### Table of density of states near the Fermi level, surface energy, mean nearest-neighbour distance and work function for films that contain palladium

This table summarises the density of states near the Fermi level, surface energy, mean nearest-neighbour distance and work function of 14 films that contain palladium. Each value comes from an LDA calculation run in VASP.

```
crystal,crystal structure,film,DOS within 0.2 eV of the Fermi level (states/eV per atom),surface energy (J/m²),mean nearest-neighbour distance (Å),work function (eV)
Ag2PdSn(001),Pmmn,10.3 Å,0.34,1.10,2.7724,4.85
InPd3(111),Cu3Au type,4.5 Å,0.93,1.56,2.7204,5.20
PdSb(10-10),NiAs type,10.5 Å,0.62,0.98,2.6652,4.79
Pd3Ir(10-10),P-3m1,4.7 Å,1.41,2.00,2.5804,5.65
ZnPd(11-20),R-3m,7.1 Å,0.34,1.69,2.5298,4.74
Co3Pd4(100),C2/m,5.2 Å,1.27,2.17,2.4853,5.09
InPd2As(100),Pmn2_1,3.5 Å,0.66,1.09,2.4803,4.51
PdSe2(001),Pa-3,12.2 Å,0.47,0.46,2.4540,5.09
CoPd(10-10),P-3m1,4.5 Å,1.28,2.12,2.4135,5.36
PdPTe(010),Cm,5.4 Å,0.61,0.87,2.4039,4.94
Ni5Pd2(100),C2/m,8.3 Å,1.80,2.45,2.4015,5.19
PdSi(001),Pnma,6.0 Å,0.47,1.87,2.3955,4.78
PdPtSi2(010),Pmn2_1,5.5 Å,0.66,1.90,2.3797,5.25
Co2PdSi6(10-11),P-3m1,12.4 Å,0.35,1.41,2.2787,5.08
```

The work function ranges from 4.51 eV for InPd2As(100) to 5.65 eV for Pd3Ir(10-10). Crystals with a higher density of states near the Fermi level generally have a larger work function as well, although the trend is not without exceptions. The tendency does not hold for InPd2As(100) and Co2PdSi6(10-11). The density of states near the Fermi level is 0.66 states/eV per atom for InPd2As(100) and 0.35 states/eV per atom for Co2PdSi6(10-11), while the work function is 4.51 eV and 5.08 eV respectively, so the work function of InPd2As(100) is smaller.